The table below gives the electron affinity, ionisation energy and minimum direct gap for 19 films with (0001) faces. All values were obtained from HSE06@PBE calculations carried out in GPAW 26.7.0. Prior to these calculations, the crystal structures were relaxed with PBEsol.

```json
[
  {"crystal": "GaInO3(0001)", "crystal structure": "R-3", "film": "14.1 Å", "electron affinity (eV)": 4.2, "ionisation energy (eV)": 7.47, "minimum direct gap (eV)": 3.302},
  {"crystal": "CO2(0001)", "crystal structure": "P3_221", "film": "7.7 Å", "electron affinity (eV)": 3.0, "ionisation energy (eV)": 10.64, "minimum direct gap (eV)": 7.753},
  {"crystal": "Y2O3(0001)", "crystal structure": "R-3c", "film": "7.5 Å", "electron affinity (eV)": 1.1, "ionisation energy (eV)": 5.41, "minimum direct gap (eV)": 4.558},
  {"crystal": "Al2O3(0001)", "crystal structure": "P3_121", "film": "8.3 Å", "electron affinity (eV)": 3.1, "ionisation energy (eV)": 8.35, "minimum direct gap (eV)": 5.380},
  {"crystal": "SnO2(0001)", "crystal structure": "P3_121", "film": "8.3 Å", "electron affinity (eV)": 5.4, "ionisation energy (eV)": 8.78, "minimum direct gap (eV)": 3.464},
  {"crystal": "C(0001)", "crystal structure": "P6_3/mmc", "film": "18.7 Å, H-capped", "electron affinity (eV)": 0.7, "ionisation energy (eV)": 3.62, "minimum direct gap (eV)": 2.896},
  {"crystal": "SiGe(0001)", "crystal structure": "P6_3/mmc", "film": "19.3 Å, H-capped", "electron affinity (eV)": 3.4, "ionisation energy (eV)": 4.77, "minimum direct gap (eV)": 1.448},
  {"crystal": "Mg2Pt3O8(0001)", "crystal structure": "R-3m", "film": "4.8 Å", "electron affinity (eV)": 2.3, "ionisation energy (eV)": 5.72, "minimum direct gap (eV)": 3.413},
  {"crystal": "Sn3N4(0001)", "crystal structure": "P6_3/m", "film": "3.4 Å", "electron affinity (eV)": 4.7, "ionisation energy (eV)": 6.92, "minimum direct gap (eV)": 2.420},
  {"crystal": "AlGaO3(0001)", "crystal structure": "R-3", "film": "4.4 Å", "electron affinity (eV)": 2.6, "ionisation energy (eV)": 7.20, "minimum direct gap (eV)": 4.561},
  {"crystal": "Lu2O3(0001)", "crystal structure": "P-3m1", "film": "5.7 Å", "electron affinity (eV)": 2.6, "ionisation energy (eV)": 7.93, "minimum direct gap (eV)": 5.608},
  {"crystal": "GeO2(0001)", "crystal structure": "P3_121", "film": "9.5 Å", "electron affinity (eV)": 4.2, "ionisation energy (eV)": 9.61, "minimum direct gap (eV)": 5.463},
  {"crystal": "Ga2Se3(0001)", "crystal structure": "P6_122", "film": "9.6 Å", "electron affinity (eV)": 4.2, "ionisation energy (eV)": 6.33, "minimum direct gap (eV)": 2.098},
  {"crystal": "Si(0001)", "crystal structure": "P6_3/mmc", "film": "15.8 Å, H-capped", "electron affinity (eV)": 3.6, "ionisation energy (eV)": 4.81, "minimum direct gap (eV)": 1.937},
  {"crystal": "K3Sb(0001)", "crystal structure": "P6_3/mmc", "film": "10.7 Å", "electron affinity (eV)": 1.7, "ionisation energy (eV)": 2.72, "minimum direct gap (eV)": 1.068},
  {"crystal": "CaCd2Sb2(0001)", "crystal structure": "–", "film": "8 Å, Cd at the surface", "electron affinity (eV)": 2.9, "ionisation energy (eV)": 4.38, "minimum direct gap (eV)": 1.436},
  {"crystal": "La2O3(0001)", "crystal structure": "P-3m1", "film": "18.1 Å", "electron affinity (eV)": 0.9, "ionisation energy (eV)": 6.57, "minimum direct gap (eV)": 5.887},
  {"crystal": "Rb3Sb(0001)", "crystal structure": "P6_3/mmc", "film": "16.7 Å", "electron affinity (eV)": 1.7, "ionisation energy (eV)": 2.45, "minimum direct gap (eV)": 0.910},
  {"crystal": "SiO2(0001)", "crystal structure": "–", "film": "7 Å, O at the surface", "electron affinity (eV)": 4.4, "ionisation energy (eV)": 9.89, "minimum direct gap (eV)": 5.562}
]
```

The largest minimum direct gap in the table belongs to CO2(0001) (7.753 eV) and the smallest minimum direct gap to Rb3Sb(0001) (0.910 eV). For the majority of entries, a crystal whose minimum direct gap is larger than that of another also has a higher ionisation energy.

For La2O3(0001) and SnO2(0001) the trend is reversed: La2O3(0001) has the larger minimum direct gap of the two (5.887 eV against 3.464 eV), while its ionisation energy is lower (6.57 eV against 8.78 eV). Separating the 11 crystals that contain oxygen from the rest gives mean values of the minimum direct gap of 4.996 eV and 1.777 eV, respectively.